Below you'll find 11 films with (010) faces that contain selenium with their minimum direct gap, electron affinity, surface energy and ionisation energy. These are calculated values. The method was PBEsol, run in VASP.

| crystal | crystal structure | film | minimum direct gap (eV) | electron affinity (eV) | surface energy (J/m²) | ionisation energy (eV) |
|---|---|---|---|---|---|---|
| BeCd4Te3Se2(010) | Cm | 4.3 Å | 2.14 | 3.474 | 0.25 | 5.61 |
| Na2CdSnSe4(010) | C2/m | 4.0 Å | 2.07 | 3.550 | 0.20 | 5.62 |
| AlAgSeS(010) | Cc | 4.1 Å | 2.81 | 3.598 | 0.36 | 6.14 |
| Zn5TeSeS3(010) | Imm2 | 7.9 Å | 1.49 | 3.664 | 0.41 | 5.16 |
| Cd2Pb3Se5(010) | C2/m | 12.0 Å | 0.96 | 3.792 | 0.23 | 4.61 |
| GeSnTeSe(010) | R3m | 8.4 Å | 0.68 | 4.105 | 0.32 | 4.66 |
| Ge4Te2SeS(010) | Cm | 10.0 Å | 0.71 | 4.167 | 0.35 | 4.76 |
| Bi3SbTe5Se(010) | Cm | 8.6 Å | 0.75 | 4.167 | 0.41 | 4.82 |
| MgCd3Se2S2(010) | Cm | 8.4 Å | 1.84 | 4.189 | 0.40 | 6.03 |
| Ge3TeSeS(010) | Cm | 5.9 Å | 0.74 | 4.264 | 0.42 | 4.77 |
| Sb2Te2Se(010) | C2/m | 8.4 Å | 0.52 | 4.291 | 0.37 | 4.72 |

For ionisation energy, AlAgSeS(010) is at the top with 6.14 eV. Cd2Pb3Se5(010) is at the bottom with 4.61 eV. Crystals with a higher ionisation energy mostly have a larger minimum direct gap as well. It is a tendency, not a strict rule. Ge4Te2SeS(010) is one case that doesn't fit. Its ionisation energy of 4.76 eV is higher than the 4.61 eV of Cd2Pb3Se5(010). Its minimum direct gap of 0.71 eV is smaller than the 0.96 eV of Cd2Pb3Se5(010).